The following table reports calculated values of the density, formation energy and mean nearest-neighbour distance for 14 crystals that contain titanium, obtained at the PBE level in CP2K 2026.2. Unlike the other entries, the mean atomic mass is taken from the formula rather than from the calculations.

\begin{tabular}{lrrrr}
\hline
crystal & density (g/cm³) & mean atomic mass (u) & formation energy (eV/atom) & mean nearest-neighbour distance (Å) \\
\hline
Ti2W3 (Fmmm) & 13.325 & 129.45 & 0.017 & 2.738 \\
TiTa5C2N4 (Cm) & 12.365 & 86.06 & -1.008 & 2.085 \\
TiTaSiGe (Pmmm) & 8.537 & 82.38 & -0.318 & 2.604 \\
TiPtSi2 (P4/mmm) & 8.639 & 74.78 & -0.545 & 2.678 \\
TiNbCo9W (P4mm) & 10.127 & 71.25 & -0.125 & 2.522 \\
HfTiPC (P4/mmm) & 7.772 & 67.34 & -0.726 & 2.361 \\
ZrTi2VGe4 (Pmmm) & 6.561 & 66.05 & -0.389 & 2.634 \\
HfTiN2 (C2/m) & 9.849 & 63.59 & -1.789 & 2.158 \\
TiGeSnC (Pmm2) & 5.212 & 62.80 & 0.399 & 2.229 \\
TiAl2Ni3 (P-3m1) & 6.102 & 46.32 & -0.629 & 2.526 \\
Ti2NbN3 (P-3m1) & 6.348 & 38.44 & -1.536 & 2.139 \\
Ti4Nb2C3N3 (Pm) & 6.126 & 37.94 & -1.180 & 2.150 \\
Ti2VCN2 (C2) & 5.433 & 31.12 & -1.327 & 2.066 \\
TiSiO4 (P321) & 2.029 & 23.32 & -2.837 & 1.706 \\
\hline
\end{tabular}

At one end of the range of formation energies stands TiGeSnC with 0.399 eV/atom, at the other TiSiO4 with -2.837 eV/atom. On the whole, the formation energy and the mean nearest-neighbour distance rise together: where the formation energy is higher, the mean nearest-neighbour distance is usually larger too.

One pair that goes against it is TiGeSnC and TiPtSi2. Although TiGeSnC has the higher formation energy, 0.399 eV/atom compared with -0.545 eV/atom, its mean nearest-neighbour distance of 2.229 Å is smaller than the 2.678 Å of TiPtSi2. For the 3 crystals that contain germanium, the mean formation energy comes to -0.103 eV/atom, and for the remaining crystals to -1.062 eV/atom.

As is usual for PBE, the calculated volumes are likely to be slightly larger than measured values, and the densities correspondingly slightly too low.